## A table of maximum shift of a host atom, outward shift of the neighbours and maximum gap near the Fermi level for point defects in crystals that contain antimony

Take 7 point defects in crystals that contain antimony. Their maximum shift of a host atom, outward shift of the neighbours and maximum gap near the Fermi level were worked out with r2SCAN+rVV10 in VASP 6.6.1, and that is what the table shows.

```
crystal,crystal structure,defect,max. shift of a host atom (Å),mean outward shift of neighbours (Å),max. gap near the Fermi level (eV)
ScGe2SbTe5,P3m1,"Te vacancy (next to 3 Sb), cell of 35 atoms",0.13,-0.13,0.2
GeBiSb3Te7,P3m1,"Sb vacancy (site 3 of 3), cell of 35 atoms",0.21,0.00,0.5
GeBiSbTe4,R3m,"Te vacancy (next to 3 Ge and 3 Sb), cell of 27 atoms",0.24,-0.07,0.3
Al4Sb2AsP,R3m,"Sb-on-P antisite, cell of 32 atoms",0.26,0.18,0.6
GeSb2Te4,R3m,"Sb vacancy (site 1 of 2), cell of 27 atoms",0.26,-0.05,0.3
Ge2Sb2Te5,P-3m1,"Ge vacancy, cell of 35 atoms",0.30,-0.01,0.5
GeBi3SbTe7,P3m1,"Te vacancy (site 3 of 7), cell of 35 atoms",0.33,-0.16,0.2
```

The Sb-on-P antisite in Al4Sb2AsP comes out with the largest outward shift of the neighbours in the table, 0.18 Å, while the Te vacancy in GeBi3SbTe7 has the smallest, -0.16 Å. The outward shift of the neighbours and the maximum gap near the Fermi level go the same way on the whole, in that the larger the one, the larger the other, as a rule rather than without fail.